For 6 crystals that contain gold, we calculated the density, formation energy and volume per atom with r2SCAN+D3(BJ) in the unnamed plane-wave code, and the results are listed in the table. The mean atomic mass follows from the formula of each crystal and was not calculated.

```
crystal        structure  density (g/cm³)  formation energy (eV/atom)  mean atomic mass (u)  volume per atom (Å³)
InAu3Sb2          I4/mmm             11.6                       −0.09                 158.2                  22.7
Cs2AuPBr6         P4/mmm              5.2                       −1.14                  97.3                  31.2
InCuAu2            P-6m2             13.9                        0.04                 143.1                  17.1
AlGa2Au3Se3S3         Cm              6.8                       −0.38                  90.9                  22.3
Cs2AuPI6          P4/mmm              5.5                       −0.96                 125.5                  37.9
CaAu2Sn2            C2/m              9.3                       −0.51                 134.3                  24.0
```

The largest volume per atom in the table belongs to Cs2AuPI6, at 37.9 Å³, and the smallest to InCuAu2, at 17.1 Å³. As a rule, the crystals with a higher formation energy have a smaller volume per atom, though the rule is not strict. A counterexample is InAu3Sb2, which has a higher formation energy than AlGa2Au3Se3S3 (−0.09 eV/atom against −0.38 eV/atom) and still a volume per atom that is larger (22.7 Å³ against 22.3 Å³).